**The electron affinity, ionisation energy and minimum direct gap of films with (11-20) faces**

Calculations with HSE06+D3(BJ) in VASP 6.6.1 supplied the electron affinity, ionisation energy and minimum direct gap of the 12 films with (11-20) faces shown in the table. A relaxation with PBEsol preceded these calculations and supplied the crystal structures.

| crystal | crystal structure | film | electron affinity (eV) | ionisation energy (eV) | minimum direct gap (eV) |
|---|---|---|---|---|---|
| CdZnS2(11-20) | P3m1 | 3.9 Å | 3.12 | 6.909 | 3.8 |
| ZnSe(11-20) | wurtzite | 11.9 Å | 3.33 | 6.382 | 3.1 |
| LiInTe2(11-20) | P3m1 | 4.5 Å | 3.40 | 6.365 | 3.0 |
| Cd2HgSeS2(11-20) | P3m1 | 6.3 Å | 3.97 | 6.241 | 2.3 |
| CdHgTeSe(11-20) | R3m | 4.5 Å | 3.55 | 5.802 | 2.3 |
| Ga3AlAs4(11-20) | P3m1 | 8.0 Å | 3.60 | 5.676 | 2.3 |
| HgCdTe2(11-20) | P3m1 | 9.2 Å | 3.77 | 5.663 | 1.9 |
| AlB2Sb2As(11-20) | P3m1 | 7.6 Å | 4.24 | 5.303 | 1.3 |
| GaInSbP(11-20) | R3m | 6.4 Å | 4.43 | 5.253 | 1.1 |
| Al4C3(11-20) | R-3m | 8.3 Å | 3.54 | 5.222 | 1.9 |
| AlGa2InSb4(11-20) | P3m1 | 11.0 Å | 3.71 | 5.114 | 1.7 |
| GaInSb2(11-20) | R3m | 8.9 Å | 3.66 | 4.907 | 1.5 |

The minimum direct gap is largest for CdZnS2(11-20), with 3.8 eV, and smallest for GaInSbP(11-20), with 1.1 eV. In most pairs of crystals, the one whose ionisation energy is higher also has the larger minimum direct gap. One departure from the trend concerns AlB2Sb2As(11-20) and Al4C3(11-20). The ionisation energy is 5.303 eV for AlB2Sb2As(11-20) and 5.222 eV for Al4C3(11-20), while the minimum direct gap is 1.3 eV and 1.9 eV respectively, so the minimum direct gap of AlB2Sb2As(11-20) is smaller.